For 18 crystals of two elements, we calculated the bulk moduli with PBE in the unnamed plane-wave code, and the results are collected in the table below. The column of mean atomic masses follows from the composition alone and required no calculation.

```
crystal     structure  bulk modulus (GPa)  mean atomic mass (u)
RbAu        CsCl type                  12                141.22
TeO2             Pbca                  16                 53.20
GeS2            I-42d                  18                 45.58
K2S      antifluorite                  18                 36.75
K2O      antifluorite                  27                 31.40
Na2O     antifluorite                  45                 20.66
LaBi            Fm-3m                  47                173.94
LaH2         fluorite                  62                 46.98
MnHg            Pm-3m                  75                127.76
SiO2             C2/c                  86                 20.03
ZnF2           rutile                  93                 34.46
PdIn        CsCl type                 109                110.62
NiSb        NiAs type                 112                 90.23
SnO2         P4_2/mnm                 168                 50.24
CoGa        CsCl type                 177                 64.33
TaP            I4_1md                 203                105.96
ZrB2        AlB2 type                 238                 37.61
MoN2           P4/mbm                 336                 41.32
```

Among the crystals listed, the highest bulk modulus is found for MoN2, at 336 GPa, while RbAu has the lowest, at 12 GPa. For these crystals, knowing the bulk modulus gives little indication of the mean atomic mass.